Calculated substitution energy, change in volume per atom and density of states near the Fermi level for gold-doped crystals

Here are 9 gold-doped crystals. For each one the table gives the substitution energy, change in volume per atom and density of states near the Fermi level. These are calculated values, from r2SCAN runs in the unnamed code.

| crystal | crystal structure | defect | substitution energy (eV) | change in volume (%) | DOS within 0.4 eV of the Fermi level (states/eV per atom) |
|---|---|---|---|---|---|
| Nb3Ir | Pm-3n | Au-doped, cell of 32 atoms | 1.48 | 0.5 | 0.72 |
| MoP2 | Cmc2_1 | Au-doped, cell of 36 atoms | 4.06 | 1.7 | 0.21 |
| HgPt5P | P4/mmm | Au-doped, cell of 28 atoms | 0.07 | 0.5 | 0.37 |
| PdSe2 | Pa-3 | Au-doped, cell of 24 atoms | 1.03 | 1.6 | 0.54 |
| Zr5CuPb3 | P6_3/mcm | Au-doped, cell of 36 atoms | -0.57 | 0.8 | 0.72 |
| Cd5HgO6 | C2/m | Au-doped, cell of 36 atoms | 3.32 | 1.7 | 0.08 |
| Th3Tl5 | Cmcm | Au-doped, cell of 32 atoms | -0.78 | -0.8 | 0.56 |
| SrCu2O3 | Cmmm | Au-doped, cell of 36 atoms | 1.72 | 1.5 | 0.29 |
| AlIr | CsCl type | Au-doped, cell of 32 atoms | 2.46 | 1.2 | 0.34 |

Here substitution energy and change in volume per atom mostly rise together. A higher substitution energy usually comes with a larger change in volume per atom. Compare Au-doped AlIr and Au-doped PdSe2. Au-doped AlIr has the higher substitution energy, 2.46 eV against 1.03 eV. But its change in volume per atom, 1.2 %, is smaller than the 1.6 % of Au-doped PdSe2.

These are neutral defects. The pure elements serve as the source and sink of atoms for their energies.